We calculate the lattice parameter a and Debye temperature of 15 crystals of space group P2 that contain silicon with SevenNet-l3i5 in SevenNet, and the table below gives the results.

```
crystal,a (Å),elastic Debye temperature (K)
TiSiO4,5.9653,371
SnSiO4,5.8440,285
ZrHfCoNi3Si4,5.3002,383
HfNbSi2O8,5.2659,452
HfSi2GeO8,5.2269,572
ZrHfSiGeO8,4.8390,549
SiSnPb2O8,4.8014,380
TiTaNbSi6,4.7999,461
TiTaMoSi6,4.7322,436
TiTaWSi6,4.7276,400
SiGeSnPbO8,4.5370,487
SiGe2PbO8,4.5303,473
HfSiGe2O8,4.5213,561
SiGe2SnO8,4.4220,673
Si3SnO8,4.3069,821
```

The Debye temperature tends to fall as the lattice parameter a rises: where the lattice parameter a is larger, the Debye temperature is mostly lower. HfSi2GeO8 and TiTaWSi6 go against this tendency: HfSi2GeO8 has the larger lattice parameter a (5.2269 Å against 4.7276 Å), yet its Debye temperature is higher, 572 K against 400 K. The lattice parameter a is largest for TiSiO4, at 5.9653 Å, and smallest for Si3SnO8, at 4.3069 Å.